Computed values of densities of states near the Fermi level for crystals of two elements

In the table that follows, 13 crystals of two elements are listed together with their densities of states near the Fermi level, as calculated with revPBE in GPAW 26.7.0. The crystal structures had been relaxed beforehand with PBEsol. It should be borne in mind that the mean atomic mass is determined by the chemical formula alone and was not calculated.

| crystal | structure | DOS within 0.2 eV of the Fermi level (states/eV per atom) | mean atomic mass (u) |
|---|---|---|---|
| TiCo | WC type | 1.35 | 53 |
| NaO2 | Pnnm | 1.09 | 18 |
| AlFe | CsCl type | 1.05 | 41 |
| Ru5Re3 | Pmm2 | 0.76 | 133 |
| ScIn3 | Cu3Au type | 0.52 | 97 |
| NbO2 | rutile | 0.51 | 42 |
| W2Mo | CdI2 type | 0.50 | 155 |
| OsO2 | rutile | 0.46 | 74 |
| MgCu2 | cubic Laves | 0.41 | 50 |
| Al2Cu | I4/mcm | 0.34 | 39 |
| SrAl4 | I4/mmm | 0.25 | 39 |
| NbN | NiAs type | 0.20 | 53 |
| TiC | rock salt | 0.15 | 30 |

The values of the mean atomic mass are scattered without apparent order when they are set against the density of states near the Fermi level. The highest density of states near the Fermi level in the table is found for TiCo (1.35 states/eV per atom), and the lowest density of states near the Fermi level for TiC (0.15 states/eV per atom).